## Calculated distance to the site's neighbours and gap between filled and empty levels of point defects in crystals that contain oxygen

Below are 16 point defects in crystals that contain oxygen with their distance to the site's neighbours and gap between filled and empty levels, each calculated with r2SCAN using the unnamed code.

\begin{tabular}{lrrrr}
\hline
crystal & crystal structure & defect & mean distance to neighbours (Å) & gap between filled and empty levels (eV) \\
\hline
GeO2 & P3\_121 & 16.7\% Se & 2.3049 & 2.315 \\
MgMn2O8 & – & Re-doped, sheet, cell of 33 atoms & 1.7247 & 2.211 \\
Ta2O5 & Pmmn & 25\% Sb & 1.9769 & 2.049 \\
La4Zr3HfO14 & R-3m & F-doped, cell of 44 atoms & 2.2549 & 1.015 \\
Y2O3 & P-3m1 & 5.56\% As & 2.7191 & 0.648 \\
SiO2 & P3\_221 & 8.33\% Li & 1.8437 & 0.568 \\
BiVO4 & I4\_1/amd & 12.5\% W & 1.7727 & 0.495 \\
SnO2 & rutile & 6.25\% Na & 2.2126 & 0.000 \\
LiNbO3 & R3c & Hf-doped, cell of 40 atoms & 2.0944 & 0.000 \\
SiGeO4 & P2\_1/c & 16.7\% Sb & 2.0295 & 0.000 \\
TiO2 & I4\_1/amd & Sc-doped, cell of 30 atoms & 2.0667 & 0.000 \\
Sr2NbAlO6 & Fm-3m & Pb-doped, cell of 40 atoms & 2.1767 & 0.000 \\
BiFeO3 & R3c & Ta-doped, cell of 40 atoms & 2.0296 & 0.000 \\
ZrO2 & P2\_1/c & 25\% Lu & 2.2376 & 0.000 \\
Ag2O & Pn-3m & 12.5\% F & 2.2127 & 0.000 \\
K3TaO8 & I-42m & Hf-doped, cell of 48 atoms & 2.1100 & 0.000 \\
\hline
\end{tabular}

The table reveals no clear link between the distance to the site's neighbours and the gap between filled and empty levels. Compare F-doped La4Zr3HfO14 and ZrO2 with 25% Lu. Their distances to the site's neighbours almost agree, 2.2549 Å against 2.2376 Å, but their gaps between filled and empty levels differ clearly, 1.015 eV against 0.000 eV. At 2.7191 Å, the distance to the site's neighbours of Y2O3 with 5.56% As is the largest in the table. The smallest distance to the site's neighbours belongs to Re-doped MgMn2O8, with 1.7247 Å.